Runs in UPET with PET-OMat-S gave the volume per atom, shear modulus and bulk modulus of the 14 crystals that contain iron listed in the table.

```
crystal,structure,volume per atom (Å³),shear modulus (GPa),bulk modulus (GPa)
AlFe5Si4,P4/mmm,10.69,126.29,223
Fe3GeC,Pm-3m,10.32,113.21,208
Nb3V3Fe2,R3m,14.36,60.83,186
Fe2Co3Ni3,Fmmm,10.99,89.46,183
MnFe2Ni5Ir4,Pmmm,12.42,109.12,183
Nb2Fe8WMo,P3m1,12.55,87.19,156
FeMoGe2,P2_1,14.46,73.44,147
FeCo6Pt7,C2/m,13.55,97.33,137
SrYFe2O5,P4/mmm,12.86,56.02,119
Al5FeCu4,C2/m,13.78,60.48,113
MnFeCo2,Pmmm,10.55,110.49,110
FeCoPd,Imm2,11.97,106.94,104
MgFeF4,Cmmm,12.08,38.26,93
La4MnFeCo2Si4,I-42m,20.28,36.88,27
```

The table showed a tendency for the shear modulus to be lower in crystals whose volume per atom was larger. FeMoGe2 and MgFeF4 were one exception. Although FeMoGe2 had the larger volume per atom (14.46 Å³, against 12.08 Å³ for MgFeF4), its shear modulus of 73.44 GPa was higher than the 38.26 GPa of MgFeF4. The volume per atom was largest for La4MnFeCo2Si4 (20.28 Å³) and smallest for Fe3GeC (10.32 Å³).